This table contains 10 crystals of space group Pmm2 that contain selenium and their lattice parameter a, bulk modulus and formation energy, each calculated with PET-OMat-S+D3(BJ) in UPET 0.3.1.

| crystal | a (Å) | bulk modulus (GPa) | formation energy (eV/atom) |
|---|---|---|---|
| ZnCd3SeS3 | 4.1047 | 59 | −0.68 |
| ZnCd3Se2S2 | 4.1181 | 57 | −0.64 |
| W2TeSe3 | 3.3338 | 53 | −0.42 |
| ZnCd3Se4 | 4.2281 | 52 | −0.57 |
| W3MoTe4Se4 | 3.3960 | 52 | −0.34 |
| Zn8Te7Se | 4.2711 | 50 | −0.41 |
| Zn2CdHgTe2Se2 | 4.2834 | 48 | −0.38 |
| Cd4Te2SeS | 4.4309 | 46 | −0.46 |
| Cd8Te7Se | 4.5795 | 41 | −0.37 |
| Mg8Te7Se | 4.4944 | 38 | −0.85 |

In most cases, a higher bulk modulus goes with a smaller lattice parameter a. The tendency does not hold for ZnCd3SeS3 and W2TeSe3. Although ZnCd3SeS3 has the higher bulk modulus, 59 GPa compared with 53 GPa, its lattice parameter a of 4.1047 Å is larger than the 3.3338 Å of W2TeSe3. The mean bulk modulus is 47 GPa among the 7 crystals that contain tellurium and 56 GPa among the others. The bulk modulus ranges from 38 GPa for Mg8Te7Se to 59 GPa for ZnCd3SeS3.

Some of these crystals exist only on paper, and calculations of this type do not tell whether all of them can be made.